Computed lattice parameter a and minimum direct gap of selected crystals of space group P3

The table below gives the lattice parameter a and minimum direct gap of 8 crystals of space group P3, which I calculated with LDA in VASP. The mean atomic mass needs no calculation. I derived it from the formula of each crystal.

| crystal | a (Å) | mean atomic mass (u) | minimum direct gap (eV) |
|---|---|---|---|
| Zn6Te4SeS | 7.107 | 84 | 0.74 |
| Tl2SnBiAsS6 | 6.619 | 91 | 0.83 |
| Li2SnBiAsS6 | 6.420 | 55 | 1.28 |
| Na2SnBiAsS6 | 6.527 | 58 | 1.44 |
| Mg6Te4SeS | 7.564 | 64 | 1.92 |
| Cs4WTeO6 | 6.644 | 78 | 2.17 |
| TiSi3O8 | 5.206 | 22 | 4.42 |
| Si3GeO8 | 5.034 | 24 | 4.59 |

The lattice parameter a is largest for Mg6Te4SeS and smallest for Si3GeO8. On the whole, the lattice parameter a rises with the mean atomic mass, though not for every pair. Tl2SnBiAsS6 and Mg6Te4SeS go against this: Tl2SnBiAsS6 has the higher mean atomic mass of the two (91 u against 64 u), yet its lattice parameter a is smaller (6.619 Å against 7.564 Å). Taking only the 5 crystals that contain sulfur, the mean lattice parameter a is 6.847 Å, compared with 5.628 Å for all other entries.